For 18 single layers, ionisation energy, band gap, electron affinity and mean nearest-neighbour distance were calculated with revTPSS using VASP 6.6.1. The results are listed below.

| crystal | ionisation energy (eV) | band gap (eV) | electron affinity (eV) | mean nearest-neighbour distance (Å) |
|---|---|---|---|---|
| Pb8Se5S3 | 4.434 | 1.472 | 2.963 | 2.758 |
| Ge2Bi2S5 | 5.881 | 0.706 | 5.176 | 2.720 |
| SiP | 5.803 | 1.888 | 3.915 | 2.266 |
| PbBi2Te4 | 5.477 | 1.118 | 4.359 | 3.128 |
| GeP | 5.608 | 1.694 | 3.914 | 2.352 |
| InTe | 5.538 | 1.772 | 3.766 | 2.820 |
| WMoS4 | 5.835 | 1.818 | 4.016 | 2.402 |
| InSe | 6.106 | 1.849 | 4.257 | 2.656 |
| WMoTe4 | 4.835 | 1.211 | 3.624 | 2.711 |
| HfSeS | 5.874 | 0.801 | 5.073 | 2.576 |
| PbSe | 4.468 | 1.378 | 3.090 | 2.805 |
| Ge2Bi2Te5 | 5.084 | 0.935 | 4.148 | 3.007 |
| W2MoTe4Se2 | 4.874 | 1.318 | 3.556 | 2.629 |
| Bi2Se3 | 6.059 | 1.019 | 5.039 | 2.904 |
| GeBi2Te4 | 5.218 | 1.033 | 4.185 | 3.021 |
| ZrSeS | 5.942 | 0.729 | 5.213 | 2.608 |
| Ge2Bi2Se5 | 5.567 | 0.687 | 4.880 | 2.829 |
| Bi2Te3 | 5.477 | 1.111 | 4.366 | 3.096 |

Ionisation energy generally follows electron affinity: crystals whose electron affinity is larger mostly have a higher ionisation energy. Compare Bi2Te3 and WMoS4: Bi2Te3 has the larger electron affinity (4.366 eV, 4.016 eV), yet its ionisation energy of 5.477 eV is lower than that of WMoS4, 5.835 eV. Mean ionisation energy is 4.793 eV for the 3 crystals that contain lead and 5.580 eV for the rest.